**Calculated maximum gap near the Fermi level and maximum atomic spin moment of point defects in crystals that contain nitrogen**

We calculate the maximum gap near the Fermi level and maximum atomic spin moment of 8 point defects in crystals that contain nitrogen. We use r2SCAN and run the calculations in the unnamed code. The table below shows the results. We take the structures as relaxed with PBEsol.

| crystal | crystal structure | defect | max. gap near the Fermi level (eV) | max. spin moment of an atom (μB) |
|---|---|---|---|---|
| Ga2InN3 | Cm | Ga vacancy (site 1 of 4), cell of 23 atoms | 0.21 | 0.59 |
| MgScGaSnN4 | Pm | C-doped, +3.6% biaxial strain in the (100) plane, cell of 32 atoms | 0.98 | 0.44 |
| Sc2Ga5InN8 | P-42m | N interstitial, cell of 33 atoms | 1.11 | 0.21 |
| ZrHf2Si3N8 | P1 | N vacancy (site 8 of 8), cell of 27 atoms | 1.20 | 0.10 |
| Ca4GeN4 | P2_1/c | Al-doped, cell of 36 atoms | 1.66 | 0.19 |
| Si3Ge3N8 | P-6 | Ge vacancy, cell of 41 atoms | 2.23 | 0.67 |
| Si2GeN4 | P2_1/m | Si vacancy (site 2 of 2), cell of 41 atoms | 2.90 | 0.68 |
| AlN | wurtzite | 2.78% C | 3.57 | 0.36 |

The maximum atomic spin moment ranges from 0.10 μB for the N vacancy in ZrHf2Si3N8 to 0.68 μB for the Si vacancy in Si2GeN4. The maximum atomic spin moment neither rises nor falls in any clear way with the maximum gap near the Fermi level here.